# Calculated volume per atom and density for elemental crystals

This table holds volume per atom and density of 7 elemental crystals, each computed with spline MEAM using LAMMPS.

```
crystal      volume per atom (Å³)  density (g/cm³)
W (bcc)                      16.2             18.8
Mo (P6/mmm)                  16.0             10.0
Mo (hcp)                     15.3             10.4
W (fcc)                      16.1             18.9
Mo (bcc)                     15.9             10.0
Si (Cmcm)                    21.0              2.2
Mo (fcc)                     15.2             10.5
```

The volume per atom is largest for Si and smallest for Mo (fcc), at 21.0 Å³ and 15.2 Å³. The volume per atom and the density show no clear relation in this table. Mean atomic mass in u, divided by volume per atom in Å³, then times 1.6605: that is the density in g/cm³.